Below are maximum atomic spin moment and gap between filled and empty levels of 7 fluorine-doped crystals. All values were calculated in GPAW 26.7.0 with r2SCAN.

| crystal | crystal structure | defect | max. spin moment of an atom (μB) | gap between filled and empty levels (eV) |
|---|---|---|---|---|
| Zr3TiO8 | I-42m | F-doped, cell of 24 atoms | 0.410 | 0.00 |
| Si | diamond | F-doped, cell of 32 atoms | 0.230 | 0.27 |
| SiO2 | I-42d | F-doped, cell of 24 atoms | 0.167 | 0.66 |
| NaIO4 | I4_1/a | F-doped, cell of 24 atoms | 0.173 | 0.84 |
| Na2MoO4 | spinel | F-doped, cell of 28 atoms | 0.708 | 0.90 |
| Cs3TaO8 | I-42m | F-doped, cell of 24 atoms | 0.323 | 1.04 |
| MgSiO3 | R3c | F-doped, cell of 40 atoms | 0.358 | 1.35 |

These entries show no clear dependence of the maximum atomic spin moment on the gap between filled and empty levels. The largest gap between filled and empty levels belongs to F-doped MgSiO3, at 1.35 eV. The smallest gap between filled and empty levels belongs to F-doped Zr3TiO8, at 0.00 eV.